### Films that contain iron: calculated work function, net spin moment per atom and mean nearest-neighbour distance

This memo covers 18 films that contain iron. Their work function, net spin moment per atom and mean nearest-neighbour distance come from PBE calculations run in VASP and are given in the table that follows.

| crystal | crystal structure | film | work function (eV) | net moment per atom (μB) | mean nearest-neighbour distance (Å) |
|---|---|---|---|---|---|
| MnFeTe2(11-20) | P-3m1 | 6.2 Å | 4.489 | 1.601 | 2.5783 |
| Ga2FeCo3As2(001) | – | 9 Å, Fe at the surface | 4.304 | 0.353 | 2.3639 |
| Fe2Ni2Ru(0001) | – | 8 Å, Ru at the surface | 3.983 | 1.778 | 2.3798 |
| Fe2Ni2Pd(100) | – | 7 Å, Pd at the surface | 4.470 | 1.470 | 2.4711 |
| AlFe2Sn(110) | – | 8 Å, Sn at the surface | 4.192 | 1.043 | 2.5636 |
| Fe3Co(010) | Cmmm | 4.0 Å | 4.741 | 2.494 | 2.3937 |
| FeNi6(100) | C2/m | 8.2 Å | 4.714 | 0.966 | 2.4384 |
| Fe2CoNi(110) | P4/mmm | 4.1 Å | 4.735 | 2.057 | 2.3748 |
| FeCoB2(010) | Amm2 | 8.6 Å | 4.726 | 0.386 | 1.9381 |
| Fe3Co2Ni(100) | Cmmm | 3.9 Å | 4.716 | 2.142 | 2.3997 |
| FeNi(110) | – | 8 Å, Ni at the surface | 4.706 | 1.635 | 2.3993 |
| Fe2Co(100) | Fmmm | 4.3 Å | 3.831 | 2.485 | 2.3968 |
| Fe2NiO3(001) | – | 13 Å, Fe at the surface | 3.922 | 1.662 | 2.0841 |
| MnFeSe2(11-20) | P-3m1 | 7.6 Å | 4.880 | 1.697 | 2.4717 |
| Fe2PdPt(110) | P4/mmm | 7.7 Å | 4.716 | 1.715 | 2.6192 |
| FeSe(10-10) | wurtzite | 13.5 Å | 5.000 | 1.264 | 2.3752 |
| FeCo2Ni2(110) | I4/mmm | 7.0 Å | 4.606 | 1.517 | 2.4202 |
| Mn2Fe3(001) | – | 7 Å, Mn at the surface | 3.822 | 2.477 | 2.4541 |

The net spin moment per atom and the work function of these crystals do not follow each other in any clear way. The largest work function in the table belongs to FeSe(10-10), and the smallest work function belongs to Mn2Fe3(001).